## Calculated elastic constant C13, elastic constant C33, formation energy and elastic constant C44 of crystals that contain potassium

For 7 crystals that contain potassium, the table gives the elastic constant C13, elastic constant C33, formation energy and elastic constant C44 obtained from SevenNet-0 calculations in SevenNet. These results do not show whether each crystal can be made. Some are known only on paper.

| crystal | C13 (GPa) | C33 (GPa) | formation energy (eV/atom) | C44 (GPa) |
|---|---|---|---|---|
| K4NaCuSb2 (R-3m) | 7 | 35 | -0.33 | 3 |
| CsKPbH6O6 (R3) | 22 | 35 | -1.20 | 11 |
| K2ZnS2O6 (R-3m) | 23 | 61 | -1.59 | 15 |
| CsKHfH6O6 (R3) | 29 | 42 | -1.74 | 15 |
| KNaNb2O6 (R3) | 53 | 182 | -2.45 | 11 |
| K2TiF6 (P-3m1) | 15 | 39 | -3.25 | 4 |
| ThK2F6 (P-62m) | 21 | 114 | -3.60 | 13 |

Among these crystals, K4NaCuSb2 has the highest formation energy, at -0.33 eV/atom, while ThK2F6 has the lowest, at -3.60 eV/atom. Crystals with a higher elastic constant C33 mostly have a lower formation energy. An exception is K2ZnS2O6 against K2TiF6: K2ZnS2O6 has the higher elastic constant C33 of the two (61 GPa against 39 GPa), yet its formation energy of -1.59 eV/atom is higher than that of K2TiF6 (-3.25 eV/atom).